# Computed density of states near the Fermi level, distance to the site's neighbours and change in volume per atom of point defects in crystals that contain lutetium

For 9 point defects in crystals that contain lutetium, density of states near the Fermi level, distance to the site's neighbours and change in volume per atom were calculated with r2SCAN in VASP. The table sums up what came out.

| crystal | crystal structure | defect | DOS within 0.4 eV of the Fermi level (states/eV per atom) | mean distance to neighbours (Å) | change in volume (%) |
|---|---|---|---|---|---|
| LuB2C2 | P4/mbm | 12.5% N | 0.171 | 1.529 | -0.640 |
| LuH2 | fluorite | Ta-doped, cell of 24 atoms | 0.188 | 1.979 | -4.776 |
| LuRuB4 | Pbam | 6.25% C | 0.214 | 1.742 | -0.781 |
| LuBi | rock salt | 25% Hf | 0.295 | 3.065 | -4.556 |
| LuAl3 | P6_3/mmc | Zn-doped, cell of 24 atoms | 0.339 | 2.942 | -0.322 |
| LuAl2 | cubic Laves | Sr-doped, cell of 24 atoms | 0.446 | 3.316 | 2.442 |
| LuOs3B2 | P6/mmm | Pt-doped, cell of 36 atoms | 0.520 | 2.229 | 0.318 |
| Lu8Te | P-62m | W-doped, cell of 27 atoms | 0.858 | 3.427 | -2.616 |
| LuOs2 | P6_3/mmc | 25% Ta | 0.864 | 3.090 | -2.335 |

- Sorting by distance to the site's neighbours mostly sorts by density of states near the Fermi level as well: crystals with a larger distance to the site's neighbours generally show a higher density of states near the Fermi level.
- Compare LuBi with 25% Hf with Pt-doped LuOs3B2: LuBi with 25% Hf has the larger distance to the site's neighbours, 3.065 Å against 2.229 Å, and still its density of states near the Fermi level is lower, 0.295 states/eV per atom against 0.520 states/eV per atom.
- Crystals that contain boron (3 of them) average 1.833 Å in distance to the site's neighbours, compared with 2.970 Å for the remainder.
- Close distance to the site's neighbours values do not guarantee close density of states near the Fermi level values. LuBi with 25% Hf and LuOs2 with 25% Ta sit at 3.065 Å and 3.090 Å for distance to the site's neighbours, but at 0.295 states/eV per atom and 0.864 states/eV per atom for density of states near the Fermi level.
- The largest distance to the site's neighbours in the table belongs to W-doped Lu8Te, at 3.427 Å, and the smallest to LuB2C2 with 12.5% N, at 1.529 Å.